## Results for crystals that contain calcium: density, elastic constant C12, shear modulus and elastic constant C11

Below are the density, elastic constant C12, shear modulus and elastic constant C11 of 6 crystals that contain calcium, all calculated with PBEsol in VASP 6.6.1.

```
crystal                    density (g/cm³)  C12 (GPa)  shear modulus (GPa)  C11 (GPa)
CaGeO3 (cubic perovskite)              5.1      117.3                125.4      338.3
CaSn3S4 (Pm-3m)                        4.6       17.9                 32.1      149.6
Ca2PCl (R-3m)                          2.5       25.2                 23.7       81.0
CaPbF4 (R-3m)                          5.9       63.6                 28.5      111.2
Ca2Pb (antifluorite)                   4.5       15.0                 20.3       62.5
CaMoO4 (I4_1/amd)                      3.7       34.4                 27.6      146.6
```

There is a tendency for a higher density to come with a higher shear modulus. Against this, CaPbF4 has a higher density than CaGeO3 (5.9 g/cm³ against 5.1 g/cm³), while its shear modulus is lower: 28.5 GPa against 125.4 GPa. In terms of density, the range runs from 2.5 g/cm³ for Ca2PCl up to 5.9 g/cm³ for CaPbF4.